For 9 crystals of space group R3m, the density, density of states near the Fermi level and volume per atom were calculated with PBE, using VASP, and are collected in the table. The mean atomic mass is not a calculated result. It follows directly from the chemical formula.

| crystal | density (g/cm³) | mean atomic mass (u) | DOS within 0.2 eV of the Fermi level (states/eV per atom) | volume per atom (Å³) |
|---|---|---|---|---|
| Hf2NbN2 | 11.8 | 96 | 0.371 | 13.4 |
| Ti2Ta2NbSi5 | 6.8 | 69 | 0.583 | 16.8 |
| CdSnO2 | 6.4 | 66 | 0.147 | 17.2 |
| Be4CdTeS4 | 3.7 | 40 | 0.118 | 18.2 |
| InBP2 | 4.2 | 47 | 0.064 | 18.5 |
| GaAg3Au3Sb | 12.1 | 138 | 0.279 | 19.0 |
| MgIn3Pt2 | 9.5 | 126 | 0.444 | 22.2 |
| Cu3SbSe4 | 5.6 | 79 | 0.599 | 23.5 |
| In5Bi3 | 8.1 | 150 | 0.502 | 30.9 |

The density ranges from 3.7 g/cm³ for Be4CdTeS4 to 12.1 g/cm³ for GaAg3Au3Sb. Where the mean atomic mass is higher, the density is usually higher too.

One exception is given by In5Bi3 and Hf2NbN2, with values of mean atomic mass of 150 u and 96 u and values of density of 8.1 g/cm³ and 11.8 g/cm³. Here the crystal with the higher mean atomic mass, In5Bi3, has the lower density. The heavier atoms of In5Bi3 are outweighed by the room they take up, with a volume per atom of 30.9 Å³ against 13.4 Å³ for Hf2NbN2. As density is mean atomic mass over volume per atom, In5Bi3 is the less dense of the two.